The table below gathers 9 films that contain gallium and gives their band gap, ionisation energy, electron affinity and surface energy, all calculated with r2SCAN in the unnamed code.

| crystal | crystal structure | film | band gap (eV) | ionisation energy (eV) | electron affinity (eV) | surface energy (J/m²) |
|---|---|---|---|---|---|---|
| GaInSb2(100) | Pmn2_1 | 4.5 Å | 1.256 | 5.05 | 3.79 | 0.4 |
| GaIn2P3(11-20) | P3m1 | 6.1 Å | 0.891 | 5.51 | 4.62 | 0.8 |
| Y2ScGaN4(11-20) | R3m | 4.9 Å | 1.180 | 3.45 | 2.27 | 2.0 |
| GaInAs2(11-20) | R3m | 10.4 Å | 1.103 | 5.12 | 4.02 | 0.6 |
| Ga3As2P(100) | Imm2 | 3.9 Å | 1.991 | 5.58 | 3.59 | 0.6 |
| GaAgBrN(11-20) | R3m | 6.6 Å | 1.119 | 5.89 | 4.77 | 0.5 |
| AlGaAsN(11-20) | P3m1 | 7.2 Å | 0.868 | 5.22 | 4.35 | 0.1 |
| ScAlGaN3(11-20) | P3m1 | 8.1 Å | 2.191 | 4.66 | 2.46 | 1.7 |
| Ga2O3(001) | C2/m | 11.3 Å | 1.775 | 7.07 | 5.30 | 1.3 |

At one end of the range stands Ga2O3(001), whose ionisation energy of 7.07 eV is the highest here. At the other end is Y2ScGaN4(11-20), with 3.45 eV. Broadly speaking, a higher ionisation energy goes hand in hand with a larger electron affinity in this table.

Ga3As2P(100) and GaInAs2(11-20) go against the tendency: Ga3As2P(100) has the higher ionisation energy of the two (5.58 eV against 5.12 eV), while its electron affinity is smaller (3.59 eV against 4.02 eV). Averaged over the 4 crystals that contain nitrogen, the ionisation energy comes to 4.80 eV. The remaining crystals average 5.67 eV.